Calculated values of the Fermi velocity, mean nearest-neighbour distance and density of states near the Fermi level are reported here for 7 crystals that contain hafnium. All calculations used PBE as implemented in GPAW.

| crystal | mean Fermi velocity (×10⁵ m/s) | mean nearest-neighbour distance (Å) | DOS within 0.2 eV of the Fermi level (states/eV per atom) |
|---|---|---|---|
| HfCrFe2 (P4/mmm) | 2.041 | 2.5090 | 1.13 |
| HfV (WC type) | 2.229 | 2.8684 | 1.39 |
| ScHf (Cmmm) | 2.432 | 3.1048 | 2.02 |
| HfTaSnC (Pmm2) | 3.150 | 2.3142 | 0.68 |
| HfAg3 (Cu3Au type) | 3.352 | 2.9985 | 1.17 |
| HfMoP2 (P-3m1) | 3.823 | 2.5237 | 0.42 |
| HfTiGe2 (R-3m) | 3.934 | 2.6348 | 0.28 |

The highest density of states near the Fermi level in the table belongs to ScHf (2.02 states/eV per atom). The lowest belongs to HfTiGe2 (0.28 states/eV per atom). Crystals with a higher Fermi velocity tend to have a lower density of states near the Fermi level. ScHf and HfCrFe2 run against this tendency. The Fermi velocity of ScHf is higher (2.432 ×10⁵ m/s against 2.041 ×10⁵ m/s), yet its density of states near the Fermi level is higher (2.02 states/eV per atom against 1.13 states/eV per atom).